### Point defects in crystals that contain selenium: change in volume per atom, density of states near the Fermi level and distance to the site's neighbours

The change in volume per atom, density of states near the Fermi level and distance to the site's neighbours given here for 13 point defects in crystals that contain selenium are computed values. They come from rev-vdW-DF2 calculations carried out with VASP.

```
crystal     crystal structure                      defect  change in volume (%)  DOS within 0.4 eV of the Fermi level (states/eV per atom)  mean distance to neighbours (Å)
ZrTiTeSe3                  Pm  Sn-doped, cell of 24 atoms                 3.039                                                        0.3                           2.8139
Pt4Se5S3                 P3m1   I-doped, cell of 36 atoms                 3.777                                                        0.3                           2.7803
TaWTe2Se2                P3m1                     12.5% I                -1.175                                                        0.5                           2.7658
PtTeSe                   C2/m                    12.5% In                 1.642                                                        0.3                           2.7619
NbMoSe4                 P-6m2  Sb-doped, cell of 24 atoms                 3.053                                                        0.3                           2.7599
HfTiSe2S2                P2/m  Sb-doped, cell of 24 atoms                 2.605                                                        0.3                           2.7036
NbWTe2Se2                P3m1                       25% V                -0.992                                                        0.5                           2.6057
NbMoTeSe3                P3m1  Fe-doped, cell of 24 atoms                -1.564                                                        0.3                           2.5525
Ti2TaMoSe8               Pmm2  Mn-doped, cell of 24 atoms                -1.377                                                        0.5                           2.4989
PtSe2               CdI2 type  Rh-doped, cell of 27 atoms                -0.483                                                        0.3                           2.4973
NbSe2                   P-6m2   P-doped, cell of 36 atoms                -0.432                                                        0.7                           2.4548
NbW3Se8                  Pmm2                     12.5% P                -1.800                                                        0.5                           2.4214
TiWTe2Se2               P-6m2   S-doped, cell of 24 atoms                -1.454                                                        0.5                           2.4158
```

- The change in volume per atom of I-doped Pt4Se5S3 is the largest in this set, at 3.777 %. At the other end, NbW3Se8 with 12.5% P has a change in volume per atom of -1.800 %.
- Crystals with a larger change in volume per atom tend to have a larger distance to the site's neighbours. The trend is not strict.
- Sb-doped HfTiSe2S2 and TaWTe2Se2 with 12.5% I run against this trend. Sb-doped HfTiSe2S2 has the larger change in volume per atom (2.605 % against -1.175 %). Yet its distance to the site's neighbours is smaller, at 2.7036 Å against 2.7658 Å.
- The mean change in volume per atom is -1.355 % for the 4 crystals that contain tungsten. It is 1.140 % for all other crystals listed.